Computed density, formation energy, volume per atom and minimum direct gap for crystals of two elements

This table collects rVV10 results for the density, formation energy, volume per atom and minimum direct gap of 11 crystals of two elements. I performed the calculations with Quantum ESPRESSO.

```
crystal            density (g/cm³)  formation energy (eV/atom)  volume per atom (Å³)  minimum direct gap (eV)
MgCl2 (CdI2 type)             2.36                     −2.0975                22.317                    5.113
BN (R3m)                      2.28                     −1.3361                 9.052                    4.702
BN (Fmm2)                     2.25                     −1.3339                 9.142                    4.528
ZnSe (wurtzite)               5.02                     −0.6814                23.852                    0.917
CdSe (wurtzite)               5.36                     −0.5627                29.640                    0.280
WSe2 (P6_3/mmc)               8.90                     −0.4558                21.250                    1.410
PbSe (P6_3/mmc)               6.44                     −0.4350                36.872                    1.090
GeS (Cmcm)                    4.05                     −0.3893                21.449                    1.066
MoTe2 (R3m)                   7.25                     −0.1407                26.812                    0.968
GeTe (Pnma)                   5.71                     −0.0984                29.099                    0.666
BN (rock salt)                3.72                      0.5896                 5.541                    5.753
```

I find the largest volume per atom for PbSe and the smallest for BN (rock salt), at 36.872 Å³ and 5.541 Å³ respectively. Across the table, the minimum direct gap and the volume per atom broadly move in opposite directions. Compare PbSe and ZnSe. The minimum direct gap of PbSe is larger (1.090 eV against 0.917 eV), but its volume per atom is larger (36.872 Å³ against 23.852 Å³), contrary to the tendency.